The table lists gap between filled and empty levels and maximum atomic spin moment for 9 point defects in crystals that contain manganese. All values were obtained from LDA calculations in CP2K 2026.2. All structures had previously been relaxed at the PBE level.

| crystal | crystal structure | defect | gap between filled and empty levels (eV) | max. spin moment of an atom (μB) |
|---|---|---|---|---|
| RbMnF3 | cubic perovskite | Mn vacancy, cell of 29 atoms | 0.0 | 4.770 |
| MnGeO3 | R3c | O interstitial, cell of 41 atoms | 0.0 | 4.716 |
| K2MnTe2 | Ibam | Bi-doped, cell of 30 atoms | 0.3 | 4.642 |
| MnCdO2 | C2/m | Cd-on-Mn antisite, cell of 32 atoms | 0.0 | 4.607 |
| MnO | R-3m | O vacancy, cell of 27 atoms | 0.6 | 4.600 |
| TiMnO3 | R-3 | Mn-on-Ti antisite, cell of 40 atoms | 0.7 | 4.598 |
| MgTi2MnO6 | R3 | Mg vacancy, cell of 39 atoms | 0.0 | 4.505 |
| V2Mn2O7 | C2/m | In-doped, cell of 33 atoms | 0.0 | 4.500 |
| MnS | I-4m2 | O interstitial, cell of 33 atoms | 0.2 | 4.376 |

Within this table, gap between filled and empty levels gives little indication of maximum atomic spin moment. We find the smallest maximum atomic spin moment for the O interstitial in MnS, 4.376 μB, and the largest for the Mn vacancy in RbMnF3, 4.770 μB.